Calculated density, Debye temperature and elastic constant C12 of crystals of space group R-3m that contain cobalt

The density, Debye temperature and elastic constant C12 listed here for 9 crystals of space group R-3m that contain cobalt are calculated values (PET-OMat-S, UPET 0.3.1).

| crystal | density (g/cm³) | elastic Debye temperature (K) | C12 (GPa) |
|---|---|---|---|
| CoPt3Si8 | 7.788 | 235 | 112.1 |
| Fe2CoPd | 9.105 | 301 | 121.4 |
| Co2Ni2Ag | 9.252 | 384 | 132.8 |
| CoCuSi4 | 4.758 | 397 | 114.4 |
| MnCo3 | 8.419 | 402 | 135.2 |
| Co2Ni2Ru | 9.617 | 485 | 134.6 |
| CrCo3 | 8.765 | 489 | 114.7 |
| Al4CoNiRu2 | 6.998 | 556 | 114.3 |
| MgCoO2 | 4.941 | 703 | 78.2 |

The density is highest for Co2Ni2Ru (9.617 g/cm³) and lowest for CoCuSi4 (4.758 g/cm³). On the whole, the density is higher for crystals whose elastic constant C12 is higher.

An exception: CoCuSi4 has a higher elastic constant C12 than CoPt3Si8 (114.4 GPa against 112.1 GPa), yet its density is lower (4.758 g/cm³ against 7.788 g/cm³). The same deviation occurs for MnCo3 and Fe2CoPd. With 135.2 GPa against 121.4 GPa, MnCo3 has the higher elastic constant C12, yet its density of 8.419 g/cm³ is lower than the 9.105 g/cm³ of Fe2CoPd. With almost equal elastic constants C12, 114.4 GPa for CoCuSi4 and 114.3 GPa for Al4CoNiRu2, the two crystals still differ clearly in density: 4.758 g/cm³ against 6.998 g/cm³.